# Point defects in crystals that contain oxygen, computed maximum atomic spin moment and gap between filled and empty levels

Listed here are 8 point defects in crystals that contain oxygen together with their maximum atomic spin moment and gap between filled and empty levels, each calculated with HSEsol in the unnamed code. The structures used here are those obtained from a relaxation with r2SCAN.

```
crystal    crystal structure                             defect  max. spin moment of an atom (μB)  gap between filled and empty levels (eV)
ScFeBi2O6                 R3                           4.17% Cl                              3.89                                     0.604
MnNiO3                   R-3       Mn vacancy, cell of 39 atoms                              2.59                                     1.334
ZrO2                I4_1/amd          N-doped, cell of 30 atoms                              0.65                                     2.489
SrSnO3                  Imma                            2.78% P                              0.48                                     1.557
YScSi2O7                  C2  Li interstitial, cell of 34 atoms                              0.44                                     0.259
Sc3GaO6                  R-3       Ga vacancy, cell of 39 atoms                              0.43                                     0.000
Mg2ZnCdO4             P4/mmm          P-doped, cell of 32 atoms                              0.24                                     0.273
Mg2TiGeO6                 R3         Ga-doped, cell of 40 atoms                              0.14                                     0.000
```

Averaged over the 3 crystals that contain scandium, the gap between filled and empty levels is 0.288 eV. For the others the average is 1.131 eV. On the whole, the gap between filled and empty levels is larger where the maximum atomic spin moment is larger, though the tendency is not strict. ScFeBi2O6 with 4.17% Cl and N-doped ZrO2 run against this tendency. ScFeBi2O6 with 4.17% Cl has the larger maximum atomic spin moment of the two (3.89 μB against 0.65 μB), yet its gap between filled and empty levels is smaller (0.604 eV against 2.489 eV).